**Density of states near the Fermi level, work function and mean nearest-neighbour distance for a set of films with (10-10) faces that contain titanium**

We ran PBE calculations in Quantum ESPRESSO 7.5 for 12 films with (10-10) faces that contain titanium and report their density of states near the Fermi level, work function and mean nearest-neighbour distance in the following table.

\begin{tabular}{lrrrrr}
\hline
crystal & crystal structure & film & DOS within 0.2 eV of the Fermi level (states/eV per atom) & work function (eV) & mean nearest-neighbour distance (Å) \\
\hline
Ti4Ag(10-10) & – & 13 Å, Ag at the surface & 1.0 & 4.3 & 2.842 \\
Ti4Ta(10-10) & – & 13 Å, Ta at the surface & 1.4 & 4.6 & 2.810 \\
TiAl(10-10) & P-3m1 & 7.7 Å & 1.1 & 4.0 & 2.750 \\
Ti(10-10) & – & 11 Å, Ti at the surface & 1.3 & 3.5 & 2.638 \\
Ti3Nb(10-10) & – & 11 Å, Nb at the surface & 1.3 & 3.8 & 2.626 \\
Ti3Ta(10-10) & – & 11 Å, Ta at the surface & 1.3 & 3.9 & 2.625 \\
TiPdGe(10-10) & P-62m & 15.4 Å & 0.8 & 4.4 & 2.572 \\
Ti3AgO2(10-10) & – & 10 Å, Ag at the surface & 0.8 & 3.6 & 2.104 \\
TiMoN2(10-10) & P-3m1 & 9.9 Å & 0.4 & 4.2 & 2.088 \\
Ti3CN2(10-10) & P-3m1 & 10.5 Å & 0.4 & 3.9 & 2.020 \\
ZrTiN2(10-10) & R-3m & 5.4 Å & 0.6 & 3.8 & 1.997 \\
ZrTi2N3(10-10) & P-3m1 & 5.4 Å & 0.5 & 4.1 & 1.956 \\
\hline
\end{tabular}

As a rule, the mean nearest-neighbour distance tends to be larger where the density of states near the Fermi level is higher. Against the tendency, the mean nearest-neighbour distance of Ti(10-10) is smaller than that of Ti4Ag(10-10) (2.638 Å against 2.842 Å), even though Ti(10-10) has the higher density of states near the Fermi level (1.3 states/eV per atom against 1.0 states/eV per atom). The mean density of states near the Fermi level is 0.5 states/eV per atom among the 4 crystals that contain nitrogen and 1.1 states/eV per atom among all others.